Calculated Poisson's ratio and Debye temperature are given for 14 crystals that contain scandium. The calculations used MACE-MPA-0 and were run in MACE 0.3.16. Mean atomic masses follow from the formula of each crystal and are not results of the calculations.

| crystal | structure | Poisson's ratio | elastic Debye temperature (K) | mean atomic mass (u) |
|---|---|---|---|---|
| Li2Sc2SiGe3O12 | P1 | 0.314 | 495.24 | 27.09 |
| YScSi2O7 | C2/c | 0.316 | 588.82 | 27.46 |
| Sc2AlGaO6 | Cm | 0.322 | 561.57 | 28.26 |
| ScAsO4 | I4_1/amd | 0.301 | 566.49 | 30.65 |
| ScGaO3 | C2/c | 0.330 | 453.77 | 32.54 |
| Sc2GaInO6 | R-3 | 0.321 | 532.81 | 37.04 |
| YScGaN3 | P3m1 | 0.303 | 536.90 | 40.93 |
| ScZnInO4 | R3m | 0.335 | 438.20 | 41.31 |
| Sc3BiO6 | R32 | 0.307 | 469.20 | 43.98 |
| ScAlIn2N4 | P2/m | 0.265 | 595.89 | 44.70 |
| ScGaIn6O12 | R3 | 0.320 | 446.84 | 49.78 |
| La2ScInO6 | P2_1/c | 0.304 | 448.61 | 53.36 |
| ScIrSi3 | I4mm | 0.368 | 323.72 | 64.29 |
| ScZnAu6 | Cm | 0.425 | 142.40 | 161.52 |

The Debye temperature and the Poisson's ratio broadly move in opposite directions: a higher Debye temperature usually comes with a lower Poisson's ratio. A counterexample is Sc2AlGaO6 against La2ScInO6: its Debye temperature is higher (561.57 K against 448.61 K), but its Poisson's ratio of 0.322 is higher than the 0.304 of La2ScInO6.